The table lists the density, transverse speed of sound, volume per atom and Young's modulus of 8 elemental crystals, as calculated with WC in GPAW.

```
crystal  structure  density (g/cm³)  transverse speed of sound (km/s)  volume per atom (Å³)  Young's modulus (GPa)
Hf             fcc           13.632                               1.9                 21.74                  123.3
Nb             bcc            8.804                               1.8                 17.52                   78.9
Si         diamond            2.321                               5.1                 20.10                  151.6
W              bcc           19.351                               2.8                 15.78                  401.9
Ir             fcc           22.568                               3.2                 14.14                  589.7
Mo             bcc           10.353                               3.5                 15.39                  325.2
Ru             fcc           12.478                               4.0                 13.45                  499.6
Si        P6_3/mmc            2.323                               5.1                 20.08                  149.8
```

Among the crystals listed, Ir has the highest Young's modulus, at 589.7 GPa, and Nb the lowest, at 78.9 GPa. Crystals with a larger volume per atom tend to have a lower Young's modulus. An exception is formed by Si (diamond) and Nb: the volume per atom of Si (diamond) (20.10 Å³) is larger than that of Nb (17.52 Å³), yet its Young's modulus (151.6 GPa) is higher than that of Nb (78.9 GPa).